## Point defects in crystals that contain caesium: change in volume per atom and distance to the site's neighbours

10 point defects in crystals that contain caesium listed. Their change in volume per atom and distance to the site's neighbours were calculated with MACE-MPA-0, run in MACE 0.3.16.

```
crystal      crystal structure                                             defect  change in volume (%)  mean distance to neighbours (Å)
Cs2P3                     Fmmm                                             25% Sr                  -6.3                            3.354
CsRbH2                  P4/mmm                         Ba-doped, cell of 32 atoms                  -4.9                            2.880
CsCl                 CsCl type                                             25% Ba                  -3.8                            3.589
CsYCdSe3                  Cmcm                                           16.7% Al                  -0.2                            2.431
CsHgSb                P6_3/mmc                                           12.5% Sn                   0.3                            2.799
CsAuO                   I4/mmm                                            8.33% F                   0.4                            2.224
CsFe2As2                I4/mmm                         Si-doped, cell of 25 atoms                   0.4                            2.234
CsLaS2                    R-3m                         Sb-doped, cell of 28 atoms                   2.3                            3.216
Cs2Rb2BrCl3               Pmm2  16.7% Te, +0.8% biaxial strain in the (100) plane                   5.4                            3.974
Cs2SiAs2                  Ibam                                             25% Sn                   8.0                            2.624
```

Distance to the site's neighbours runs from 2.224 Å for CsAuO with 8.33% F up to 3.974 Å for Cs2Rb2BrCl3 with 16.7% Te. Checked distance to the site's neighbours against change in volume per atom. No clear relation in this set.